We calculate the effective electron mass, effective hole mass and band gap of 9 crystals of three elements with PBE in Elk 10.4.9, and the table below gives the results. All structures have already been relaxed with r2SCAN, and we use them as they are. We take the mean atomic mass from the formula, not from the calculations.

| crystal | structure | electron mass (mₑ) | mean atomic mass (u) | hole mass (mₑ) | band gap (eV) |
|---|---|---|---|---|---|
| Al2SbAs | P-4m2 | 0.13 | 62.7 | 0.190 | 0.72 |
| CdZnS2 | R3m | 0.15 | 60.5 | 0.354 | 1.33 |
| NaTaN2 | R-3m | 0.62 | 58.0 | 0.350 | 1.31 |
| NaNbN2 | R-3m | 0.62 | 36.0 | 0.318 | 1.05 |
| AlIn3P4 | P-43m | 0.10 | 61.9 | 0.224 | 1.20 |
| ScAgO2 | R-3m | 0.58 | 46.2 | 0.686 | 2.15 |
| Li6BiSb | P4/mmm | 0.34 | 46.5 | 0.242 | 0.38 |
| LuYO3 | P3m1 | 0.48 | 62.4 | 0.892 | 4.20 |
| Zn4TeSe3 | P-43m | 0.09 | 78.3 | 0.208 | 1.05 |

As a tendency, the table pairs a higher mean atomic mass with a smaller effective electron mass. LuYO3 and CdZnS2 go against this tendency. The mean atomic mass of LuYO3 is higher (62.4 u against 60.5 u), yet its effective electron mass is larger (0.48 mₑ against 0.15 mₑ). We find nearly the same mean atomic mass for ScAgO2 and Li6BiSb, 46.2 u and 46.5 u, while their values of effective electron mass, 0.58 mₑ and 0.34 mₑ, differ clearly. PBE usually gives band gaps smaller than those measured.